The table lists maximum shift of a host atom and outward shift of the neighbours for 10 arsenic vacancies, calculated with LDA in VASP.

```
crystal     crystal structure                                                defect  max. shift of a host atom (Å)  mean outward shift of neighbours (Å)
AlInSbAs                 P3m1                          As vacancy, cell of 35 atoms                          2.325                                 -0.53
Al2GaSbAs2               P3m1  As vacancy (next to 1 Al and 3 Ga), cell of 23 atoms                          1.294                                 -0.46
In6SbAs3N2               P3m1            As vacancy (site 3 of 3), cell of 35 atoms                          0.661                                 -0.45
Ga2InAs3                 Imm2  As vacancy (next to 3 Ga and 1 In), cell of 29 atoms                          0.992                                 -0.23
Al2AsP                   P3m1            As vacancy (site 2 of 3), cell of 47 atoms                          0.363                                 -0.23
Al6Sb2As3P               Pmm2            As vacancy (site 2 of 3), cell of 23 atoms                          1.048                                 -0.12
EuCuAs               P6_3/mmc                          As vacancy, cell of 23 atoms                          0.030                                 -0.01
ZrAs2                    Pnma            As vacancy (7-fold site), cell of 23 atoms                          0.122                                  0.01
AlBAs2                    R3m   As vacancy (next to 1 Al and 3 B), cell of 27 atoms                          0.636                                  0.13
As2Se3                      –     As vacancy (3-fold site), sheet, cell of 29 atoms                          0.393                                  0.16
```

- Crystals with a larger outward shift of the neighbours mostly have a smaller maximum shift of a host atom, with some exceptions.
- Compare the As vacancy in As2Se3 and the As vacancy in EuCuAs. The As vacancy in As2Se3 has a larger outward shift of the neighbours (0.16 Å vs -0.01 Å), but its maximum shift of a host atom is larger: 0.393 Å vs 0.030 Å.
- Maximum shift of a host atom averages 1.332 Å over the 4 crystals that contain antimony and 0.423 Å over the remaining ones.